Listed below are 11 crystals that contain oxygen together with their density of states near the Fermi level and mean nearest-neighbour distance. All values were calculated with PBEsol using SIESTA.

| crystal | DOS within 0.2 eV of the Fermi level (states/eV per atom) | mean nearest-neighbour distance (Å) |
|---|---|---|
| Ba2TiPbO6 (P4/mmm) | 0.04 | 2.183 |
| Ba2TiNbO6 (P4/mmm) | 0.20 | 2.168 |
| BaMoO3 (Cmcm) | 0.39 | 2.147 |
| SrGeCO (P3m1) | 0.93 | 2.115 |
| LaTi2BiO6 (R32) | 0.42 | 2.087 |
| CaCuPbO4 (I4mm) | 0.29 | 2.033 |
| RuO2 (I4_1/amd) | 0.70 | 1.964 |
| InCuGe2O6 (R3) | 0.52 | 1.941 |
| PdAs2O6 (P-31m) | 0.44 | 1.921 |
| LiO (P4_2/mmc) | 0.44 | 1.915 |
| CuO (P4_2/mnm) | 1.01 | 1.904 |

In general, the density of states near the Fermi level is lower where the mean nearest-neighbour distance is larger. An exception is found for SrGeCO and PdAs2O6: the mean nearest-neighbour distance of SrGeCO is larger (2.115 Å against 1.921 Å), yet its density of states near the Fermi level is higher (0.93 states/eV per atom against 0.44 states/eV per atom). Among the listed crystals, the density of states near the Fermi level is highest for CuO, at 1.01 states/eV per atom, and lowest for Ba2TiPbO6, at 0.04 states/eV per atom.